The numbers below are calculated, not measured: work function and mean nearest-neighbour distance for 11 films that contain silicon, obtained with r2SCAN in the unnamed code.

```
crystal,crystal structure,film,work function (eV),mean nearest-neighbour distance (Å)
Si6GeC(11-20),R3m,7.4 Å,5.1,2.16
NiSi(100),Pnma,13.0 Å,5.0,2.26
Ni2Pd3PtSi3(010),Amm2,5.3 Å,4.6,2.31
IrSi(100),–,"8 Å, Si at the surface",5.1,2.37
ThCoSi3(100),I4mm,12.4 Å,3.9,2.40
RuSi(001),P2_13,7.0 Å,4.7,2.41
WMoSi4(100),Cmmm,11.4 Å,4.2,2.54
MoSi2(110),I4/mmm,13.5 Å,4.1,2.55
ZrTiSi2(100),P2_1/m,10.3 Å,3.5,2.55
TiSi(010),Cmmm,8.2 Å,3.5,2.64
BaSi2(11-20),CdI2 type,4.1 Å,3.2,2.68
```

On the whole, work function and mean nearest-neighbour distance move in opposite directions here. Where the work function is larger, the mean nearest-neighbour distance is usually smaller. WMoSi4(100) and ThCoSi3(100) go against the trend. The work function is larger for WMoSi4(100) (4.2 eV versus 3.9 eV), but the mean nearest-neighbour distance of WMoSi4(100) (2.54 Å) is larger than that of ThCoSi3(100) (2.40 Å). The mean nearest-neighbour distance ranges from 2.16 Å for Si6GeC(11-20) up to 2.68 Å for BaSi2(11-20).